The following table summarises calculated volume per atom and density for 18 crystals of two elements, obtained with B3LYP in VASP. The column for the mean atomic mass requires no calculation, as its values are determined by the chemical formula alone.

```
crystal,mean atomic mass (u),volume per atom (Å³),density (g/cm³)
WS (CsCl type),108.0,13.91,12.9
HfN (zinc blende),96.2,14.88,10.7
PbTe (CsCl type),167.4,34.08,8.2
PbS (WC type),119.6,28.43,7.0
CdSe (rock salt),95.7,24.50,6.5
InTe (rock salt),121.2,31.99,6.3
InP (rock salt),72.9,21.80,5.6
EuS (rock salt),92.0,27.66,5.5
CdSe (zinc blende),95.7,30.53,5.2
MnO (rock salt),35.5,11.38,5.2
BAs (zinc blende),42.9,14.05,5.1
CdS (wurtzite),72.2,26.74,4.5
SnSe (zinc blende),98.8,40.11,4.1
BaS (rock salt),84.7,34.70,4.1
GaP (zinc blende),50.3,21.23,3.9
BN (zinc blende),12.4,5.91,3.5
SiO (CsCl type),22.0,11.59,3.2
GaF (zinc blende),44.4,23.54,3.1
```

The two ends of the range in volume per atom are marked by SnSe, with 40.11 Å³, and by BN, with 5.91 Å³. Sorting the crystals by mean atomic mass reveals a general tendency for the volume per atom to be larger where the mean atomic mass is higher.

A counterexample is provided by WS, whose mean atomic mass of 108.0 u is higher than the 72.2 u of CdS, while its volume per atom of 13.91 Å³ is smaller than that of CdS, which is 26.74 Å³. For HfN and CdSe (zinc blende), the mean atomic mass takes almost the same value (96.2 u and 95.7 u), whereas the volume per atom clearly does not (14.88 Å³ and 30.53 Å³). For the 3 crystals that contain selenium, the volume per atom averages 31.71 Å³. The remaining entries average 21.46 Å³.